Crystals that contain nitrogen: band gap and effective electron mass

Each row of the table is one of 8 crystals that contain nitrogen, and the columns give the band gap and effective electron mass. These numbers were not measured but calculated, with WC in SIESTA. The crystal structures used here were relaxed beforehand with a different method, PBE. Band gaps calculated with WC are usually smaller than measured ones.

| crystal | structure | band gap (eV) | electron mass (mₑ) |
|---|---|---|---|
| Al2BAsN4 | Pm | 1.3 | 0.949 |
| Sc4GaInN6 | Pmmm | 0.9 | 0.390 |
| Sc2InN3 | Immm | 1.1 | 0.405 |
| Al2GaInN4 | Pm | 1.6 | 0.205 |
| ZrSi5N8 | I-4 | 3.2 | 1.006 |
| Si2PbN4 | Pm | 0.8 | 0.381 |
| Sc2AlInN4 | P2/m | 1.4 | 0.496 |
| GaAlN2 | Pmn2_1 | 2.8 | 0.245 |

Of all the crystals in the table, ZrSi5N8 has the largest band gap, at 3.2 eV, and Si2PbN4 has the smallest band gap, at 0.8 eV. It is natural to ask whether the effective electron mass and the band gap are linked. For the crystals in this table, there is no clear sign that they are. The 3 crystals that contain scandium have a mean band gap of 1.1 eV, while the rest have a mean of 1.9 eV.